The table lists the minimum optical phonon frequency and elastic constant C12 of 14 crystals that contain nitrogen, which I calculated with PET-OMat-S in UPET. The mean atomic mass is not a calculated result but follows from the formula.

| crystal | structure | min. optical phonon at Γ (cm⁻¹) | mean atomic mass (u) | C12 (GPa) |
|---|---|---|---|---|
| TaN | WC type | 501.37 | 97 | 197.6 |
| Mg4MoN4 | P-43m | 171.16 | 28 | 72.4 |
| Ti2V2CN | I-4m2 | 150.25 | 37 | 123.6 |
| Mg2Mn6CN | P4/mmm | 106.58 | 40 | 50.5 |
| YSc7N8 | P4/mmm | 96.11 | 32 | 75.9 |
| TiTa2CN2 | P-3m1 | 86.03 | 75 | 190.1 |
| Sc6InN7 | R-3m | 78.91 | 34 | 100.7 |
| Ti2Ta2VN5 | P-6m2 | 77.57 | 58 | 141.5 |
| Ta2Mo3CN4 | P3m1 | 73.77 | 72 | 205.4 |
| Ti4Cr2CN | P-3m1 | 45.02 | 40 | 194.5 |
| Al2Ga2SbN3 | P3m1 | 42.60 | 45 | 87.3 |
| Hf4GaN3 | P6_3/mmc | 36.78 | 103 | 117.5 |
| TaW2N3 | I4/mmm | -69.65 | 98 | 330.5 |
| Sc3GaN4 | P4/mmm | -70.00 | 33 | 57.2 |

The highest elastic constant C12 I found is that of TaW2N3 (330.5 GPa). The lowest elastic constant C12 is that of Mg2Mn6CN (50.5 GPa). Broadly, the mean atomic mass rises with the elastic constant C12 across the table, though not in every case.

One exception is Ta2Mo3CN4: its elastic constant C12 is higher than that of Hf4GaN3 (205.4 GPa against 117.5 GPa), yet its mean atomic mass is lower (72 u against 103 u). Ti2V2CN and Al2Ga2SbN3 are a further exception: Ti2V2CN has the higher elastic constant C12 (123.6 GPa against 87.3 GPa), yet its mean atomic mass is lower than that of Al2Ga2SbN3 (37 u against 45 u). TaN and Ti4Cr2CN are almost equal in elastic constant C12, at 197.6 GPa and 194.5 GPa. Their mean atomic masses, 97 u and 40 u, are clearly apart. I list imaginary phonon frequencies as negative numbers in the table. Any such value means the structure is not stable as given. Calculations of this kind leave open whether all of these crystals can be made. Some have only been proposed on paper.